This entry records the change in volume per atom and distance to the site's neighbours of 16 point defects in crystals that contain molybdenum. The values came from MACE-MPA-0+D3(BJ) calculations run in MACE.

<table>
<tr><th>crystal</th><th>crystal structure</th><th>defect</th><th>change in volume (%)</th><th>mean distance to neighbours (Å)</th></tr>
<tr><td>Mo2TeSe2S</td><td>P3m1</td><td>I-doped, cell of 24 atoms</td><td>4.28</td><td>2.78</td></tr>
<tr><td>MoS2</td><td>P6_3/mmc</td><td>6.25% I</td><td>4.24</td><td>2.74</td></tr>
<tr><td>WMoTeSe3</td><td>P3m1</td><td>I-doped, cell of 36 atoms</td><td>2.25</td><td>2.76</td></tr>
<tr><td>W3MoSe6S2</td><td>P3m1</td><td>16.7% Sb</td><td>1.25</td><td>2.82</td></tr>
<tr><td>WMoSe2S2</td><td>P-6m2</td><td>11.1% Sb</td><td>1.19</td><td>2.56</td></tr>
<tr><td>MoTeS</td><td>R3m</td><td>25% As</td><td>0.86</td><td>2.55</td></tr>
<tr><td>Mo4Se5S3</td><td>Cm</td><td>Ta-doped, cell of 24 atoms</td><td>0.28</td><td>2.53</td></tr>
<tr><td>Mo2Se3S</td><td>P-3m1</td><td>Nb-doped, cell of 36 atoms</td><td>0.27</td><td>2.52</td></tr>
<tr><td>W3MoSe7S</td><td>P3m1</td><td>Sb-doped, cell of 48 atoms</td><td>0.25</td><td>2.74</td></tr>
<tr><td>MoSeS</td><td>P-3m1</td><td>Fe-doped, cell of 36 atoms</td><td>0.25</td><td>2.31</td></tr>
<tr><td>WMoSe4</td><td>P-6m2</td><td>V-doped, cell of 24 atoms</td><td>0.09</td><td>2.49</td></tr>
<tr><td>Mo2SeS3</td><td>Pmn2_1</td><td>12.5% Fe</td><td>−0.06</td><td>2.29</td></tr>
<tr><td>W2Mo2Se5S3</td><td>P3m1</td><td>V-doped, cell of 36 atoms</td><td>−0.10</td><td>2.42</td></tr>
<tr><td>MoSe2</td><td>P6_3/mmc</td><td>25% V</td><td>−0.16</td><td>2.48</td></tr>
<tr><td>W3MoSe8</td><td>P-6m2</td><td>As-doped, cell of 36 atoms</td><td>−0.37</td><td>2.54</td></tr>
<tr><td>W2Mo2Se3S5</td><td>Cm</td><td>Cr-doped, cell of 24 atoms</td><td>−0.61</td><td>2.35</td></tr>
</table>

The largest distance to the site's neighbours in the table was found for W3MoSe6S2 with 16.7% Sb, at 2.82 Å. The smallest distance to the site's neighbours was that of Mo2SeS3 with 12.5% Fe, at 2.29 Å. A larger distance to the site's neighbours tended to go with a larger change in volume per atom in this table. Against this tendency, the change in volume per atom of As-doped W3MoSe8 (−0.37 %) was smaller than that of Fe-doped MoSeS (0.25 %), even though As-doped W3MoSe8 had the larger distance to the site's neighbours (2.54 Å against 2.31 Å). The 3 crystals that contain tellurium had a mean distance to the site's neighbours of 2.70 Å. The others had a mean of 2.52 Å.